Using SIESTA, we computed the band gaps of 13 crystals of three elements at the PBE+D3 level. The results are listed in the table. The geometries underlying these results were relaxed with PBE in a preceding step. Unlike the other columns, the mean atomic mass does not result from the calculations and is obtained from the formula alone.

| crystal | structure | band gap (eV) | mean atomic mass (u) |
|---|---|---|---|
| Al2SiO5 | P-1 | 5.35 | 20.26 |
| Si3SnO8 | Cmmm | 2.89 | 27.58 |
| AlGaO3 | C2/m | 2.92 | 28.94 |
| Si3Ge3N8 | Cc | 3.14 | 29.59 |
| NaGeN | P6_3mc | 1.46 | 36.54 |
| AlInO3 | Cc | 2.20 | 37.96 |
| Al2AsP | Cm | 1.48 | 39.96 |
| Zn5CdO6 | P3m1 | 0.31 | 44.61 |
| Ca2PbO4 | Pbam | 1.47 | 50.19 |
| Bi2SiO5 | Cmc2_1 | 2.66 | 65.75 |
| Zn2TeS | R3m | 0.49 | 72.60 |
| Zn3Te2S | Cm | 0.82 | 80.57 |
| ZnCd2Te3 | I-4m2 | 0.77 | 112.17 |

In general, the band gap decreases as the mean atomic mass increases, so that a higher mean atomic mass mostly goes with a smaller band gap. Comparing Bi2SiO5 and NaGeN shows a deviation from this behaviour, since Bi2SiO5 combines a higher mean atomic mass (65.75 u against 36.54 u) with a band gap that is larger (2.66 eV against 1.46 eV). For the 4 crystals that contain silicon, we obtain a mean band gap of 3.51 eV, while the rest average 1.32 eV.